How crystals that contain gallium compare in refractive index and formation energy

For 14 crystals that contain gallium, we calculate the refractive index and formation energy with r2SCAN+D4, running the calculations in the unnamed code, and collect the results in the table below.

| crystal | structure | long-wavelength refractive index | formation energy (eV/atom) |
|---|---|---|---|
| Ga2O3 | C2/m | 1.939 | -2.14 |
| LiGaS2 | I-42d | 2.142 | -1.25 |
| LiGaSeS | I2_12_12_1 | 2.234 | -1.15 |
| Zn2GaPN4 | I-4 | 2.259 | -0.66 |
| LiGaSe2 | I-42d | 2.313 | -1.05 |
| GaN | wurtzite | 2.319 | -0.72 |
| GaN | zinc blende | 2.336 | -0.71 |
| AlGaTeS2 | Cc | 2.367 | -0.90 |
| Zn2GaAgS4 | I-42m | 2.420 | -0.86 |
| Be2GaCuS4 | I-42m | 2.451 | -1.01 |
| AgGaS2 | I-42d | 2.500 | -0.69 |
| GaSe | Pnnm | 2.749 | -0.58 |
| Ga2SiS | I-42d | 3.190 | -0.36 |
| AlGaTe5 | I-4 | 3.429 | -0.34 |

- Between Ga2O3, at 1.939, and AlGaTe5, at 3.429, lie the refractive indices of all the other crystals.
- Crystals with a higher refractive index mostly have a higher formation energy as well.
- The trend does not hold for Be2GaCuS4 and Zn2GaPN4. The refractive index of Be2GaCuS4 (2.451) exceeds that of Zn2GaPN4 (2.259), while the formation energy of Be2GaCuS4 (-1.01 eV/atom) is lower than the -0.66 eV/atom of Zn2GaPN4.

These calculations do not show whether all of these crystals can actually be made, and some of them exist only on paper.